Calculated Debye temperature, longitudinal speed of sound and elastic constant C12 for crystals that contain chromium

For 14 crystals that contain chromium I give here the Debye temperature, longitudinal speed of sound and elastic constant C12. The values come from my own calculations with MACE-MPA-0, run in MACE. I did not calculate the mean atomic mass: it follows from the formula alone.

| crystal | structure | elastic Debye temperature (K) | longitudinal speed of sound (km/s) | mean atomic mass (u) | C12 (GPa) |
|---|---|---|---|---|---|
| CrIr | P4/mmm | 473.1 | 5.620 | 122.1 | 69.7 |
| HfCrCN | P4/mmm | 592.9 | 6.635 | 64.1 | 186.0 |
| Hf2Ti3CrN6 | P-6 | 496.3 | 6.445 | 53.1 | 200.5 |
| Cr4BC | I422 | 860.1 | 9.317 | 38.5 | 203.7 |
| Ti3CrW2N6 | P-6 | 412.5 | 6.243 | 53.9 | 256.2 |
| HfCrAlN3 | I4mm | 567.9 | 6.805 | 49.9 | 130.7 |
| CrAl2B6 | R-3m | 882.4 | 10.435 | 19.0 | 207.8 |
| CrMoC2 | P-3m1 | 798.7 | 9.370 | 43.0 | 276.7 |
| NbCrAlC | P6_3mc | 572.3 | 7.237 | 46.0 | 123.8 |
| ZrCr2 | cubic Laves | 316.2 | 5.845 | 65.1 | 176.2 |
| Cr2AlWN4 | P3m1 | 601.9 | 6.947 | 46.4 | 167.6 |
| CsCrS2 | R-3m | 301.5 | 4.483 | 62.3 | 30.8 |
| TiCrCo4 | F-43m | 458.0 | 6.116 | 55.9 | 141.0 |
| Sr2CrMoO8 | I-4m2 | 290.5 | 4.627 | 37.6 | 17.2 |

Of the crystals listed, CrMoC2 has the highest elastic constant C12, 276.7 GPa, and Sr2CrMoO8 the lowest, 17.2 GPa. A higher longitudinal speed of sound mostly goes with a higher elastic constant C12 in this table. NbCrAlC has a higher longitudinal speed of sound than Ti3CrW2N6 (7.237 km/s against 6.243 km/s), yet its elastic constant C12 is lower: 123.8 GPa against 256.2 GPa.